For 8 crystals that contain gallium, the minimum direct gaps were calculated with HSE06 using VASP, and the results are collected in the table below. Structural relaxation was done beforehand, with r2SCAN. No calculation was needed for the mean atomic mass, which is obtained from the formula.

\begin{tabular}{lrrr}
\hline
crystal & structure & mean atomic mass (u) & minimum direct gap (eV) \\
\hline
ScAl2GaO6 & R3 & 26.46 & 6.5 \\
YAl2Ga3N6 & P-4m2 & 36.34 & 2.9 \\
Ga2O3 & Ia-3 & 37.49 & 4.4 \\
NbGaO4 & I-4m2 & 37.77 & 3.5 \\
MgZnGa2In2O8 & Pm & 41.91 & 3.4 \\
Al2Ga3As5 & Imm2 & 63.77 & 1.9 \\
Ga2Se3 & Pnma & 75.27 & 2.2 \\
GaInSe2 & I222 & 85.62 & 0.5 \\
\hline
\end{tabular}

The minimum direct gap and the mean atomic mass broadly move in opposite directions. A crystal with a larger minimum direct gap will usually have a lower mean atomic mass, though not always. The trend does not hold everywhere. Compare NbGaO4 and YAl2Ga3N6, with a minimum direct gap of 3.5 eV and 2.9 eV respectively. Although NbGaO4 has the larger minimum direct gap, its mean atomic mass of 37.77 u is higher than the 36.34 u found for YAl2Ga3N6. The minimum direct gap ranges from 0.5 eV for GaInSe2 to 6.5 eV for ScAl2GaO6. The 4 crystals that contain oxygen have a mean minimum direct gap of 4.5 eV, compared with 1.9 eV for the others.